Computed values for crystals that contain bismuth: maximum atomic spin moment and band gap

With LDA+U in GPAW, the maximum atomic spin moment and band gap were calculated for 8 crystals that contain bismuth. The results are listed in the table. A separate method, PBEsol, was used earlier to relax the structures. The mean atomic mass was not calculated here. It is given by the chemical formula alone.

\begin{tabular}{lrrrr}
\hline
crystal & structure & max. spin moment of an atom (μB) & mean atomic mass (u) & band gap (eV) \\
\hline
FePb2BiO6 & Fm-3m & 3.229 & 77.5 & 0.00 \\
CoRuBi2O6 & P4/mmm & 2.866 & 67.4 & 0.00 \\
FeRuBi2O6 & P4/mmm & 4.102 & 67.1 & 0.00 \\
BiFeO3 & R3c & 4.146 & 62.6 & 0.60 \\
BiFeO3 & R3m & 4.155 & 62.6 & 0.30 \\
Fe2BiSbO6 & R3 & 4.174 & 53.8 & 0.72 \\
Fe2BiAsO6 & R3 & 4.180 & 49.2 & 0.74 \\
Fe2BiPO6 & R3m & 4.186 & 44.8 & 0.83 \\
\hline
\end{tabular}

A tendency is seen between band gap and mean atomic mass. Where the band gap is larger, the mean atomic mass is mostly lower.